We calculated band gap and volume per atom for 8 crystals of three elements. The method was HSE12s+SOC, and the program was the unnamed code.

```
crystal            band gap (eV)  volume per atom (Å³)
MgAs2O6 (C2/m)              5.30                 12.32
NbTlO4 (P2/c)               3.95                 12.47
MgV2O6 (C2/m)               4.67                 13.00
NbBiO4 (P2/c)               3.18                 13.02
Ti2AlRu3 (P4/mmm)           0.00                 13.78
AlRu3W2 (P4/mmm)            0.00                 13.98
Nb4Se3S (P-6m2)             0.00                 16.93
In4AuPd (P4/mmm)            0.00                 22.57
```

Averaged over the 4 crystals that contain oxygen, the band gap is 4.28 eV. The remaining crystals give 0.00 eV. Where the volume per atom is larger, the band gap is usually smaller. The tendency does not hold for MgV2O6 and NbTlO4. MgV2O6 has a larger volume per atom (13.00 Å³ vs. 12.47 Å³). Its band gap is nonetheless larger (4.67 eV vs. 3.95 eV).